### Results for films that contain lutetium: electron affinity, mean nearest-neighbour distance and surface energy

Listed below are 6 films that contain lutetium together with their electron affinity, mean nearest-neighbour distance and surface energy. Each value is the result of a PBE calculation performed in VASP.

```
crystal          crystal structure    film  electron affinity (eV)  mean nearest-neighbour distance (Å)  surface energy (J/m²)
LuScBiSb(11-20)                R3m   6.4 Å                   3.999                               2.9428                  1.030
CsRbLu2Se4(010)               C2/m  10.4 Å                   2.198                               2.9373                  0.454
CsLuS2(11-20)                 R-3m   8.1 Å                   1.736                               2.8218                  0.418
Na2LaLuS4(010)                C2/m   6.1 Å                   2.624                               2.6988                  0.824
LuSc2N3(010)                  Immm   6.9 Å                   3.217                               2.2435                  1.158
LuTaO4(010)                   C2/c  16.3 Å                   3.660                               1.9496                  1.324
```

The electron affinity ranges from 1.736 eV for CsLuS2(11-20) to 3.999 eV for LuScBiSb(11-20). There is a general tendency for the electron affinity to be larger in crystals with a higher surface energy. The tendency does not hold for LuSc2N3(010) and LuScBiSb(11-20): with 1.158 J/m² the surface energy of LuSc2N3(010) is higher than the 1.030 J/m² of LuScBiSb(11-20), while the electron affinity of LuSc2N3(010), 3.217 eV, is smaller than that of LuScBiSb(11-20), 3.999 eV.